This table holds calculated formation energy and minimum direct gap for 8 crystals of space group Cm. The method is rVV10, the program VASP. Unlike the other columns, the mean atomic mass comes from the formula alone.

\begin{tabular}{lrrr}
\hline
crystal & formation energy (eV/atom) & minimum direct gap (eV) & mean atomic mass (u) \\
\hline
AlBN2 & -0.86 & 1.276 & 16.5 \\
CdSnO2 & -1.22 & 1.548 & 65.8 \\
ZnSiSe3 & -0.33 & 0.341 & 66.1 \\
PtSn2Se3S3 & -0.40 & 0.928 & 85.1 \\
Hf2SeS3 & -1.60 & 0.879 & 88.7 \\
Ge3Sn3Te3SeS2 & -0.32 & 0.513 & 91.7 \\
Mo2Te2SeS & -0.45 & 0.772 & 93.0 \\
Sn3Pb3Te3SeS2 & -0.46 & 0.310 & 125.3 \\
\hline
\end{tabular}

Minimum direct gap and mean atomic mass tend to move in opposite directions, a larger minimum direct gap mostly paired with a lower mean atomic mass. Hf2SeS3 and ZnSiSe3 run against this: Hf2SeS3 has the larger minimum direct gap (0.879 eV against 0.341 eV), yet its mean atomic mass is higher (88.7 u against 66.1 u). For the 3 crystals that contain tellurium, the mean minimum direct gap is 0.532 eV. For the rest it is 0.994 eV. The minimum direct gap is largest for CdSnO2 and smallest for Sn3Pb3Te3SeS2, at 1.548 eV and 0.310 eV.